The table below lists the band gaps of 8 crystals of space group P4/mmm, calculated with PBE in PySCF 2.15.1. The structures used were not relaxed with the present method but had been relaxed earlier with LDA. Unlike the other columns, the mean atomic mass is taken from the formula rather than from the calculations.

\begin{tabular}{lrr}
\hline
crystal & band gap (eV) & mean atomic mass (u) \\
\hline
Cs2LiSbCl6 & 0.265 & 61 \\
ScHfN2 & 0.000 & 63 \\
NbAlPb2O6 & 0.656 & 63 \\
BaSrHf2O6 & 3.749 & 68 \\
RbLiPb2Cl6 & 1.637 & 72 \\
SrHf2PbO6 & 3.440 & 75 \\
Ta2PC & 0.000 & 101 \\
Ba6PtSnO2 & 0.000 & 117 \\
\hline
\end{tabular}

When only the 3 crystals that contain hafnium are considered, the mean band gap is 2.396 eV. The rest average 0.512 eV. Within this table, mean atomic mass cannot be predicted from band gap in any evident way.